The table lists gap between filled and empty levels and substitution energy for 9 selenium-doped crystals that contain chlorine. All values were calculated with PBEsol in Quantum ESPRESSO.

| crystal | crystal structure | defect | gap between filled and empty levels (eV) | substitution energy (eV) |
|---|---|---|---|---|
| NaAgCl2 | P4/mmm | Se-doped, cell of 32 atoms | 0.00 | 1.749 |
| Rb4HCl3 | P4/mmm | Se-doped, cell of 32 atoms | 0.00 | 3.374 |
| CdCl2 | – | Se-doped, sheet, cell of 36 atoms | 0.37 | 2.676 |
| KCl | rock salt | Se-doped, cell of 32 atoms | 0.00 | 3.619 |
| Cu4BrCl3 | P3m1 | Se-doped, cell of 32 atoms | 0.00 | 0.649 |
| AlH6ClO4 | C2/c | Se-doped, cell of 48 atoms | 0.44 | 3.275 |
| Rb2ICl | P4/mmm | Se-doped, cell of 32 atoms | 0.52 | 3.014 |
| CsRbCl2 | P4/mmm | Se-doped, cell of 32 atoms | 0.23 | 3.355 |
| Ba2BrClF2 | P4mm | Se-doped, cell of 24 atoms | 0.21 | 3.358 |

There is no clear pattern between the gap between filled and empty levels and the substitution energy in this data.

Defects are treated as neutral. The reference for exchanged atoms is the pure elements.